**Table of calculated longitudinal speed of sound, transverse speed of sound and volume per atom for crystals of space group Cmmm**

Listed below are the longitudinal speed of sound, transverse speed of sound and volume per atom of 8 crystals of space group Cmmm, as calculated with PET-OMAD-S using UPET.

\begin{tabular}{lrrr}
\hline
crystal & longitudinal speed of sound (km/s) & transverse speed of sound (km/s) & volume per atom (Å³) \\
\hline
Li7Pb2 & 3.201 & 1.96 & 18.082 \\
CaCuPt4 & 4.202 & 2.18 & 17.058 \\
AgMo & 5.037 & 2.34 & 15.726 \\
Al3Ag & 5.181 & 2.51 & 16.283 \\
TaWSi2Ge2 & 5.771 & 3.50 & 14.623 \\
Al3Rh2Ir & 5.840 & 3.23 & 13.184 \\
VMo & 5.879 & 2.67 & 14.111 \\
Sc3GaN4 & 8.659 & 5.13 & 10.744 \\
\hline
\end{tabular}

The highest transverse speed of sound in the table is found for Sc3GaN4, at 5.13 km/s, and the lowest for Li7Pb2, at 1.96 km/s. Where the longitudinal speed of sound is higher, the transverse speed of sound is mostly higher too. One deviation from the trend is found when VMo is compared with TaWSi2Ge2: with a higher longitudinal speed of sound (5.879 km/s against 5.771 km/s), VMo nevertheless has a transverse speed of sound that is lower (2.67 km/s against 3.50 km/s).